The Poisson's ratio and elastic constant C33 of crystals of space group P3m1

The table below lists the Poisson's ratio and elastic constant C33 of 15 crystals of space group P3m1, all calculated with r2SCAN in VASP.

```
crystal     Poisson's ratio  C33 (GPa)
Mg2CdTe2Se             0.34      70.49
Cd4SeS3                0.37      90.04
Si3C                   0.24     345.94
TiNb2SiC4              0.36     227.86
MgSnPbSe3              0.28      90.65
Si2Sn                  0.22     156.51
Hg4TeSe2S              0.37      80.49
Mg3HgSeS3              0.35      93.26
Si2C                   0.24     402.72
GaB2As3                0.18     271.55
AlGa2SbP2              0.24     156.42
GaAlP2                 0.25     195.51
GeC                    0.17     471.67
AlB2As3                0.19     272.63
Ga3SbP2                0.23     157.53
```

Among the 3 crystals that contain sulfur, the mean Poisson's ratio comes to 0.36, whereas the other crystals average 0.24. A higher Poisson's ratio tends to go with a lower elastic constant C33 in this table. One pair that breaks the pattern is TiNb2SiC4 and AlGa2SbP2. Although TiNb2SiC4 has a higher Poisson's ratio (0.36, compared with 0.24 for AlGa2SbP2), its elastic constant C33 is higher (227.86 GPa, compared with 156.42 GPa).